C-axis Drude plasma energy, elastic constant C12 and elastic constant C13 of crystals that contain antimony

Calculations with PBEsol in the unnamed plane-wave code give the c-axis Drude plasma energy, elastic constant C12 and elastic constant C13 of the 9 crystals that contain antimony listed here.

```json
[
  {"crystal": "NiAuSnSb (P3m1)", "c-axis Drude plasma energy (eV)": 4.8, "C12 (GPa)": 86.67, "C13 (GPa)": 77},
  {"crystal": "Lu3Sb2S (P-3m1)", "c-axis Drude plasma energy (eV)": 2.6, "C12 (GPa)": 37.23, "C13 (GPa)": 60},
  {"crystal": "SrSn2Sb2 (P-3m1)", "c-axis Drude plasma energy (eV)": 1.6, "C12 (GPa)": 58.25, "C13 (GPa)": 14},
  {"crystal": "InCuAuSb (P3m1)", "c-axis Drude plasma energy (eV)": 5.8, "C12 (GPa)": 83.23, "C13 (GPa)": 66},
  {"crystal": "InAuPdSb (P3m1)", "c-axis Drude plasma energy (eV)": 5.1, "C12 (GPa)": 100.64, "C13 (GPa)": 84},
  {"crystal": "AuPd2SnSb (P3m1)", "c-axis Drude plasma energy (eV)": 5.1, "C12 (GPa)": 124.19, "C13 (GPa)": 98},
  {"crystal": "Mo2SbP (P-6m2)", "c-axis Drude plasma energy (eV)": 5.7, "C12 (GPa)": 112.05, "C13 (GPa)": 159},
  {"crystal": "La3Sb2S (P-3m1)", "c-axis Drude plasma energy (eV)": 2.3, "C12 (GPa)": 35.84, "C13 (GPa)": 52},
  {"crystal": "NiSb (NiAs type)", "c-axis Drude plasma energy (eV)": 6.0, "C12 (GPa)": 105.34, "C13 (GPa)": 91}
]
```

Among these crystals, the c-axis Drude plasma energy is highest for NiSb and lowest for SrSn2Sb2, at 6.0 eV and 1.6 eV respectively. As a rule, the crystals with the higher elastic constant C13 are also those whose c-axis Drude plasma energy is higher. AuPd2SnSb and InCuAuSb go against this tendency. The elastic constant C13 of AuPd2SnSb is higher (98 GPa against 66 GPa), while its c-axis Drude plasma energy is lower: 5.1 eV against 5.8 eV. Of the crystals listed, 4 contain gold. Their mean c-axis Drude plasma energy is 5.2 eV, while that of the others is 3.6 eV.